### Films that contain iron compared by work function and net spin moment per atom

The table lists the work function and net spin moment per atom of 17 films that contain iron, calculated with PBEsol in VASP 6.6.1.

```
crystal	crystal structure	film	work function (eV)	net moment per atom (μB)
MnFeCoPt(110)	P4mm	8.0 Å	4.9	2.15
Fe3Ni(111)	Cu3Au type	8.1 Å	5.1	1.96
Fe2Co3Ni(110)	Pmm2	4.0 Å	5.0	1.87
Mn2Fe3Ni5(101)	–	10 Å, Mn at the surface	4.9	1.77
FeCoNi(010)	–	9 Å, Fe at the surface	4.8	1.66
FeCo2Ni2(100)	C2/m	14.2 Å	4.7	1.45
Fe2Ni3(111)	–	10 Å, Fe at the surface	5.3	1.37
FeCo3Ni3Pd2(11-20)	–	8 Å, Fe at the surface	4.3	1.25
Fe3Co4Ni6Cu2(100)	–	11 Å, Cu at the surface	4.9	1.20
MnFe2Ni9(0001)	P-3m1	18.2 Å	5.2	1.19
FePd3(111)	Cu3Au type	11.0 Å	5.1	1.06
CrFeAs(100)	P4/nmm	3.6 Å	4.7	0.95
NbFeO4(010)	Cmmm	6.7 Å	6.1	0.82
FeNiB(110)	Fmmm	7.1 Å	4.6	0.71
FeSb2(001)	Pnnm	4.7 Å	4.2	0.54
FeCoB2(100)	I-4m2	7.3 Å	5.1	0.37
V2FeRu(110)	P4/mmm	6.2 Å	4.7	0.00
```

In this table the net spin moment per atom and the work function show no clear relation. The largest work function belongs to NbFeO4(010) (6.1 eV) and the smallest to FeSb2(001) (4.2 eV).